### A comparison of bulk modulus, elastic constant C11, longitudinal speed of sound and Debye temperature across crystals that contain hydrogen

The table below collects the bulk modulus, elastic constant C11, longitudinal speed of sound and Debye temperature of 13 crystals that contain hydrogen, all of which were calculated with MACE-MPA-0 in MACE.

```
crystal   structure  bulk modulus (GPa)  C11 (GPa)  longitudinal speed of sound (km/s)  elastic Debye temperature (K)
CrH2       fluorite                 104     217.09                               6.213                          684.1
BaLiPdH3   P6_3/mmc                  44      73.17                               3.699                          246.6
Ca2FeH6       Fm-3m                  70     154.84                               6.958                          654.0
Cs2PtH6       Fm-3m                  18      29.23                               2.579                          166.6
BaGaGeH        P3m1                  40      87.55                               3.757                          266.5
Th2GaH4      I4/mcm                  99     167.02                               4.279                          338.6
Ca2RuH6       Fm-3m                  54     110.61                               5.709                          523.0
NaH       rock salt                  23      41.21                               5.699                          466.6
ZrVH4          R-3m                 143     210.47                               6.358                          510.0
Na2PtH4      I4/mmm                  31      61.88                               3.592                          286.1
Rb2PtH4      I4/mmm                  20      27.72                               2.693                          164.9
Ca2OsH6       Fm-3m                  61     117.76                               4.907                          439.0
Th2InH4      I4/mcm                 100     162.09                               4.236                          327.5
```

The highest elastic constant C11 in the table is found for CrH2, namely 217.09 GPa, and the lowest for Rb2PtH4, namely 27.72 GPa. Looking across the table, the elastic constant C11 is mostly higher where the bulk modulus is higher, even if this does not hold for every pair of crystals. The comparison between BaLiPdH3 and BaGaGeH does not fit this picture. The bulk modulus of BaLiPdH3 is 44 GPa, higher than the 40 GPa of BaGaGeH, but the elastic constant C11 of BaLiPdH3 is lower, at 73.17 GPa compared with 87.55 GPa. Averaging the elastic constant C11 separately gives 39.61 GPa for the 3 crystals that contain platinum and 134.18 GPa for the rest of the table.